Below are 9 crystals that contain silver. Their shear modulus, maximum zone-centre phonon frequency without LO shift, elastic constant C44 and bulk modulus come from calculations with PBE, run in the unnamed plane-wave code.

```
crystal     structure  shear modulus (GPa)  max. phonon at Γ, no LO shift (cm⁻¹)  C44 (GPa)  bulk modulus (GPa)
Li2MgZnAg4       R-3m                 17.9                                   326         16               59.08
Mg2ZnAg       Heusler                 22.9                                   225         47               56.78
Al4CoAg          R-3m                 33.0                                   330         36               93.66
LiAg3O2          R-3m                  6.6                                   749          7               65.50
InAgSe2         I-42d                 14.0                                   192         20               44.68
ScAlAg2O4       P-3m1                 45.5                                   685         17              133.87
LaAg3Si2       P6/mmm                 34.8                                   263         34               85.67
AgPO3           Fd-3m                 82.8                                   775         96              197.89
LaAgBiSb       P4/nmm                 30.2                                   139         32               57.81
```

The maximum zone-centre phonon frequency without LO shift is highest for AgPO3 (775 cm⁻¹) and lowest for LaAgBiSb (139 cm⁻¹). Most crystals with a higher maximum zone-centre phonon frequency without LO shift also have a higher bulk modulus. This is a tendency, not a strict rule. The tendency does not hold everywhere. Take LiAg3O2 and Al4CoAg. The maximum zone-centre phonon frequency without LO shift of LiAg3O2 is 749 cm⁻¹ and that of Al4CoAg is 330 cm⁻¹, so LiAg3O2 has the higher maximum zone-centre phonon frequency without LO shift. Even so, the bulk modulus of LiAg3O2 is lower than that of Al4CoAg, 65.50 GPa compared with 93.66 GPa. Of the crystals in the table, 3 contain oxygen. These have a mean maximum zone-centre phonon frequency without LO shift of 736 cm⁻¹. The other crystals have a mean of 246 cm⁻¹.